## Calculated electron affinity and layer spacing of sheets that contain sulfur

This table gives the electron affinity and layer spacing of 8 sheets that contain sulfur. The figures were calculated, using rVV10 within VASP.

| crystal | form | electron affinity (eV) | layer spacing (Å) |
|---|---|---|---|
| SbS2 | 4 layers | 3.97 | 5.25 |
| HfS2 | 3 layers | 5.27 | 5.86 |
| Hf2SeS3 | 3 layers | 5.25 | 5.97 |
| SiS2 | parallel, S over S | 5.33 | 6.36 |
| MoSeS | 2 layers | 4.76 | 6.58 |
| SiS | 2 layers | 4.77 | 6.74 |
| TiS3 | 2 layers | 5.22 | 8.82 |
| ZrS3 | 2 layers | 4.97 | 9.00 |

The electron affinity ranges from 3.97 eV for SbS2 up to 5.33 eV for SiS2. Knowing the electron affinity of a crystal here tells us little about its layer spacing. Although Hf2SeS3 and TiS3 are almost matched in electron affinity (5.25 eV versus 5.22 eV), they are well apart in layer spacing (5.97 Å versus 8.82 Å).